# Poisson's ratio, shear modulus, longitudinal speed of sound and linear thermal expansion coefficient at 300 K of crystals of space group Fm-3m

Here you will find calculated values of the Poisson's ratio, shear modulus, longitudinal speed of sound and linear thermal expansion coefficient at 300 K for 19 crystals of space group Fm-3m. The calculations were done with PET-OMAD-S in UPET 0.3.1. The calculations say nothing about whether all of these crystals can be made, and a few of them exist only on paper.

```
crystal     Poisson's ratio  shear modulus (GPa)  longitudinal speed of sound (km/s)  linear thermal expansion at 300 K (×10⁻⁶/K)
Cs2NaYF6              0.273                   19                                3.70                                           32
Cs2NaInF6             0.269                   20                                3.61                                           31
Cs2AgSbCl6            0.345                   10                                3.30                                           28
Mg2FeH6               0.182                   62                                7.46                                           27
RbKMg2F6              0.242                   45                                6.04                                           19
Ba2RuH6               0.295                   20                                3.69                                           17
LiScAl6               0.204                   53                                7.29                                           16
Ba2NbAlO6             0.255                   96                                6.71                                            9
Ta3V                  0.436                   23                                3.69                                            8
Ta3Mo                 0.416                   35                                3.91                                            8
NbVIr6                0.237                  202                                5.55                                            8
Nb3Mo                 0.400                   37                                4.89                                            7
Cr3Mo                 0.338                   92                                6.61                                            7
Cr3W                  0.333                   98                                5.88                                            7
CrMo3                 0.346                   88                                6.16                                            6
VW3                   0.333                  100                                4.89                                            5
TaMo3                 0.344                   84                                5.36                                            5
W3Mo                  0.326                  113                                5.04                                            5
NbW3                  0.331                   98                                4.83                                            5
```

As a general tendency, the linear thermal expansion coefficient at 300 K is smaller where the shear modulus is higher. Not every pair follows the trend. NbVIr6, whose shear modulus is higher than that of TaMo3 (202 GPa versus 84 GPa), has a linear thermal expansion coefficient at 300 K of 8 ×10⁻⁶/K, which is larger than the 5 ×10⁻⁶/K found for TaMo3. Likewise, Mg2FeH6 has a higher shear modulus than Ta3V (62 GPa and 23 GPa), yet the linear thermal expansion coefficient at 300 K of Mg2FeH6 (27 ×10⁻⁶/K) is larger than the linear thermal expansion coefficient at 300 K of Ta3V (8 ×10⁻⁶/K). The 3 crystals that contain caesium have a mean linear thermal expansion coefficient at 300 K of 30 ×10⁻⁶/K, and the others one of 10 ×10⁻⁶/K.